**A comparison of net spin moment per atom, density and formation energy among crystals of four elements**

The net spin moment per atom, density and formation energy shown below for 10 crystals of four elements were calculated with PBEsol, with every run done in VASP.

```
crystal     structure  net moment per atom (μB)  density (g/cm³)  formation energy (eV/atom)
Sr2VCoO6       P4/mmm                     0.191             5.78                       -2.42
KYCo2O6        P4/mmm                     0.367             5.46                       -1.68
MgMnCd2S4          Pm                     0.625             3.86                       -0.77
MnFeNi2P2      Pmn2_1                     0.471             7.53                       -0.61
Co3RuSi3Ge         R3                     0.110             7.81                       -0.58
Ca2HfMnBi4      P-4m2                     0.359             8.87                       -0.35
Mn4Hg2SeS5       P3m1                     1.655             5.15                       -0.29
MnCoNiPt         Imma                     1.183            12.69                       -0.09
MnNi9PtRu        P4mm                     0.504            10.87                        0.00
Co2NiCuSn2       Immm                     0.076             9.41                        0.03
```

The highest density in the table, 12.69 g/cm³, is found for MnCoNiPt. At the other end, MgMnCd2S4 has the lowest density, 3.86 g/cm³. Where the formation energy is higher, the density is usually higher too. The trend has exceptions. Mn4Hg2SeS5 has a higher formation energy than MnFeNi2P2 (-0.29 eV/atom against -0.61 eV/atom), yet its density, 5.15 g/cm³, is lower than that of MnFeNi2P2, 7.53 g/cm³. If we split the table into crystals that contain nickel and those that do not, the 4 in the first group have a mean density of 10.12 g/cm³ and the rest a mean of 6.16 g/cm³.